A look at volume per atom and density in crystals that contain manganese

Calculations with PET-OMat-S in UPET give the volume per atom and density of 9 crystals that contain manganese, collected in the table below.

```
crystal    structure  volume per atom (Å³)  density (g/cm³)
Mg3MnO4        Pm-3m                 10.20            3.903
MnCdTe2        I-42d                 33.97            5.163
MnAl2Co       P4/mmm                 12.16            5.731
CaMn3Te4       P-3m1                 25.83            5.748
Mn2PI          P-6m2                 19.29            5.761
MnAlCo2     P4_2/mmc                 11.54            7.188
SrMnPb2       I4/mmm                 30.91            7.480
V3Mn3Pb2       P-6m2                 15.11           10.056
Mn3Pt2Re3       Amm2                 13.61           16.985
```

Set side by side, the densities and volumes per atom in the table do not follow each other in any obvious way. Mean atomic mass over volume per atom: that is all density is. In units of u and Å³, a factor of 1.6605 converts the ratio to g/cm³.